## Crystals of three elements: density, Young's modulus and bulk modulus

Listed: density, Young's modulus and bulk modulus of 9 crystals of three elements. All values were calculated with PBEsol in Quantum ESPRESSO.

```
crystal,structure,density (g/cm³),Young's modulus (GPa),bulk modulus (GPa)
RuOsSi2,P4/mmm,11.56,339.10,294.51
TaIrSi,half-Heusler,13.01,236.50,228.89
NbGaO4,I-4m2,5.16,132.14,180.71
LiNiH2,P4/mmm,4.54,179.73,119.56
MgPb3Se4,Pm-3m,7.46,78.79,55.52
HgZnTe2,R3m,6.91,46.25,45.58
BaSrTe2,P4/mmm,5.08,48.96,33.78
RbMnSb,P4/nmm,4.91,34.81,21.41
Cs3RbH4,Pm-3m,3.42,18.67,10.61
```

A higher bulk modulus tends to go with a higher Young's modulus, though not in every case. Against the tendency, the Young's modulus of NbGaO4 is lower than that of LiNiH2 (132.14 GPa against 179.73 GPa), although NbGaO4 has the higher bulk modulus (180.71 GPa against 119.56 GPa). The Young's modulus ranges from 18.67 GPa for Cs3RbH4 to 339.10 GPa for RuOsSi2.